Computed outward shift of the neighbours and maximum shift of a host atom of point defects in crystals that contain iron

This table holds calculated values, not measured ones: the outward shift of the neighbours and maximum shift of a host atom of 11 point defects in crystals that contain iron, obtained with SevenNet-l3i5 in SevenNet.

```
crystal,crystal structure,defect,mean outward shift of neighbours (Å),max. shift of a host atom (Å)
Fe3Ge,Cu3Au type,"Ge-on-Fe antisite, cell of 32 atoms",0.022,0.17
VAlFe2,Heusler,"Fe-on-Al antisite, cell of 32 atoms",-0.025,0.03
MnAl2FeRh4,P4/mmm,"Al vacancy (site 1 of 2), cell of 31 atoms",-0.046,0.07
HfFe2,cubic Laves,"Hf-on-Fe antisite, cell of 24 atoms",0.065,0.10
Ba2NbFeO6,Amm2,"Ba vacancy, cell of 29 atoms",0.043,0.27
Fe3Mo3N,Fd-3m,"Fe vacancy (12-fold site), cell of 27 atoms",-0.016,0.08
NbFeF6,Fm-3m,"Fe vacancy, cell of 31 atoms",0.105,0.10
CdFeO2,R-3m,"O vacancy, cell of 27 atoms",0.084,0.24
BeFeNiSi,F-43m,"Fe vacancy, cell of 31 atoms",0.000,0.02
HfZnFe2O6,R3,"O vacancy (site 2 of 2), cell of 39 atoms",0.130,0.25
TaFeSb,half-Heusler,"Fe-on-Sb antisite, cell of 24 atoms",0.037,0.09
```

The outward shift of the neighbours ranges from −0.046 Å for the Al vacancy in MnAl2FeRh4 to 0.130 Å for the O vacancy in HfZnFe2O6. As a tendency, the outward shift of the neighbours and the maximum shift of a host atom rise together in this table. Compare the Fe vacancy in NbFeF6 with the Ba vacancy in Ba2NbFeO6. Although the Fe vacancy in NbFeF6 has the larger outward shift of the neighbours, 0.105 Å against 0.043 Å, its maximum shift of a host atom of 0.10 Å is smaller than that of the Ba vacancy in Ba2NbFeO6, 0.27 Å. Averaged over the 3 crystals that contain oxygen, the outward shift of the neighbours is 0.086 Å, compared with 0.018 Å for the remaining crystals.